# Crystals that contain indium: effective electron mass and density

The effective electron mass and density shown for these 14 crystals that contain indium come from PBEsol calculations run in VASP. Calculations of this kind do not show whether all of these crystals can be made, and some exist only on paper.

```
crystal       structure  electron mass (mₑ)  density (g/cm³)
Lu3Al4InO12          R3                0.44             7.74
Y2ScIn5N8            Pm                0.13             7.35
In2O3              R-3c                0.15             7.21
YScInN3            Cmmm                0.26             6.30
Sc4In3N7             Cm                0.71             6.25
YGa3In2N6          P31m                0.15             6.15
MgGa2In2CdO8         Pm                0.20             6.13
YAl2InN4            R3m                0.48             5.98
AlInSe2          Pmn2_1                0.21             5.22
Sc2Al2InN5       I4/mmm                0.27             5.19
Al3GaInSb5           Cm                0.05             4.81
Al2InBN4             Cm                0.27             4.73
In2H2C            I-4m2                0.25             4.45
ScGa2InS6            R3                0.40             4.16
```

The density and the effective electron mass vary here without a clear connection. With almost equal density, 6.25 g/cm³ for Sc4In3N7 and 6.13 g/cm³ for MgGa2In2CdO8, the two differ clearly in effective electron mass: 0.71 mₑ against 0.20 mₑ. Crystals that contain oxygen, 3 in number, average 7.03 g/cm³ in density. The remaining ones average 5.51 g/cm³.